**Computed values for crystals of space group Fmmm that contain tellurium: band gap, mean nearest-neighbour distance and density**

The table lists the band gap, mean nearest-neighbour distance and density of 7 crystals of space group Fmmm that contain tellurium, calculated with PBE in VASP 6.6.1. Of the listed quantities, the mean atomic mass is the one that does not depend on the calculations, since the formula determines it.

```
crystal   band gap (eV)  mean atomic mass (u)  mean nearest-neighbour distance (Å)  density (g/cm³)
GaInTeSe          0.000                  97.8                               2.7349             5.53
SnBi2Te4          0.000                 149.6                               3.1399             6.93
CsScTeSe          1.733                  96.1                               2.9384             4.11
CsGaTeSe          1.272                 102.3                               2.8023             4.72
GaTlTeSe          0.475                 120.2                               2.7504             6.60
CsInTeSe          1.460                 113.6                               2.9801             4.87
CsAlTeSe          2.154                  91.6                               2.7720             4.26
```

Along the series CsAlTeSe 2.154 eV, CsGaTeSe 1.272 eV, CsInTeSe 1.460 eV, where one element moves down its group, the band gap does not change in one direction throughout. As a tendency, a larger band gap goes with a lower density. A few crystals may depart from it. The trend does not hold for GaTlTeSe and GaInTeSe. Although GaTlTeSe has the larger band gap, 0.475 eV compared with 0.000 eV, its density of 6.60 g/cm³ is higher than that of GaInTeSe, 5.53 g/cm³. A mean band gap of 1.655 eV is found for the 4 crystals that contain caesium, against 0.158 eV for the remaining ones.

PBE usually underestimates band gaps compared with measurement. Because PBE usually gives slightly larger volumes than measured, the densities here are likely slightly too low. Some of these crystals exist only on paper, and calculations like these do not show which of them can be made.